We calculated the densities of states near the Fermi level of 6 crystals that contain indium with PBE+D3, using CP2K 2026.2, and list them in the table. All structures had been relaxed with PBE+D3(BJ) before the properties were calculated with a different method. The mean atomic mass listed here follows from the formula and is not an outcome of the calculations. Calculations of this kind do not tell us whether all of these crystals can actually be made, and some of them exist only on paper.

```
crystal,structure,DOS within 0.2 eV of the Fermi level (states/eV per atom),mean atomic mass (u)
InB3PN3,P3m1,0.25,27.53
InCuO2,P4mm,0.30,52.59
InCuNF,R3m,0.23,52.84
InAuO2,P4mm,0.60,85.95
InAuNF,R3m,0.34,86.20
InHgO2,P4mm,0.35,86.85
```

The mean atomic mass and the density of states near the Fermi level largely go together: a higher mean atomic mass usually comes with a higher density of states near the Fermi level. One exception is InCuNF, which has a higher mean atomic mass than InB3PN3 (52.84 u against 27.53 u) but a lower density of states near the Fermi level (0.23 states/eV per atom against 0.25 states/eV per atom).